12 crystals with the bcc structure. Columns: elastic constant C11 and mean nearest-neighbour distance. Values calculated with SevenNet-l3i5, run in SevenNet 0.13.0.

| crystal | C11 (GPa) | mean nearest-neighbour distance (Å) |
|---|---|---|
| W | 455.5 | 2.762 |
| Mo | 376.1 | 2.747 |
| Cr | 342.6 | 2.471 |
| Ta | 235.1 | 2.877 |
| Nb | 228.1 | 2.876 |
| Mn | 209.2 | 2.428 |
| Fe | 134.7 | 2.462 |
| Au | 113.7 | 2.875 |
| In | 28.7 | 3.307 |
| Ca | 12.7 | 3.791 |
| Li | 10.6 | 2.968 |
| Sr | 8.2 | 4.063 |

The largest mean nearest-neighbour distance belongs to Sr (4.063 Å) and the smallest to Mn (2.428 Å). Crystals with a larger mean nearest-neighbour distance mostly have a lower elastic constant C11. W and Mn go against the trend. Mean nearest-neighbour distance: 2.762 Å and 2.428 Å. Elastic constant C11: 455.5 GPa and 209.2 GPa, so the elastic constant C11 of W is higher. Similar mean nearest-neighbour distance, different elastic constant C11: Cr (2.471 Å, 342.6 GPa) and Fe (2.462 Å, 134.7 GPa).